Each row gives the bulk modulus, elastic constant C11 and maximum atomic spin moment of one of 6 crystals of three elements, as calculated with r2SCAN in GPAW.

```json
[
  {"crystal": "HfTiBr6 (Fm-3m)", "bulk modulus (GPa)": 34.4, "C11 (GPa)": 85.67, "max. spin moment of an atom (μB)": 1.37},
  {"crystal": "Mg2MnIn (Heusler)", "bulk modulus (GPa)": 49.4, "C11 (GPa)": 54.50, "max. spin moment of an atom (μB)": 4.04},
  {"crystal": "MnPd2Sb (Heusler)", "bulk modulus (GPa)": 130.7, "C11 (GPa)": 131.55, "max. spin moment of an atom (μB)": 4.13},
  {"crystal": "Li6MnCl8 (Fm-3m)", "bulk modulus (GPa)": 31.2, "C11 (GPa)": 54.42, "max. spin moment of an atom (μB)": 4.42},
  {"crystal": "HfTiCl6 (Fm-3m)", "bulk modulus (GPa)": 43.3, "C11 (GPa)": 111.54, "max. spin moment of an atom (μB)": 1.34},
  {"crystal": "MnCo2Si (Heusler)", "bulk modulus (GPa)": 238.5, "C11 (GPa)": 352.56, "max. spin moment of an atom (μB)": 3.08}
]
```

The tendency is clear but not strict: a higher elastic constant C11 usually means a higher bulk modulus. The tendency fails for HfTiBr6 and Mg2MnIn. Although HfTiBr6 has the higher elastic constant C11 (85.67 GPa against 54.50 GPa), its bulk modulus is lower (34.4 GPa against 49.4 GPa). The highest bulk modulus in the table belongs to MnCo2Si (238.5 GPa), the lowest to Li6MnCl8 (31.2 GPa).